Listed here are 10 crystals that contain mercury with their minimum optical phonon frequency and density. The values were calculated with MACE-MPA-0, using MACE. The column of mean atomic mass is fixed by the formula of each crystal and is not a computed result.

| crystal | structure | min. optical phonon at Γ (cm⁻¹) | mean atomic mass (u) | density (g/cm³) |
|---|---|---|---|---|
| AgAuHg2 | Heusler | 61.7 | 177 | 14.45 |
| Zn3CdHg2Se6 | Cm | 27.4 | 99 | 6.05 |
| HgTe | P3_221 | 23.6 | 164 | 8.16 |
| HgCdTe2 | P6_3mc | 18.8 | 142 | 6.39 |
| Mg2In2HgSi | Pm | 15.9 | 84 | 6.11 |
| Ti2HgC2 | P4mm | −33.7 | 64 | 6.39 |
| Mg6HgS7 | R-3m | −44.2 | 41 | 3.66 |
| ZnHgAsBr | R3m | −45.0 | 105 | 5.69 |
| Ba2Al2HgO6 | R-3m | −123.7 | 57 | 5.41 |
| Nd2HgGeO6 | P4/mmm | −283.5 | 66 | 7.98 |

Crystals with a higher mean atomic mass tend to have a higher minimum optical phonon frequency as well, although the relation is not strict. One exception is Nd2HgGeO6: its mean atomic mass of 66 u is higher than the 41 u of Mg6HgS7, but its minimum optical phonon frequency, −283.5 cm⁻¹, is lower than that of Mg6HgS7, −44.2 cm⁻¹.

An imaginary phonon frequency is listed here as a negative number. Its presence shows that the structure, as given, is not stable. Whether every one of these crystals can actually be made is not shown by such calculations. Some are known only on paper.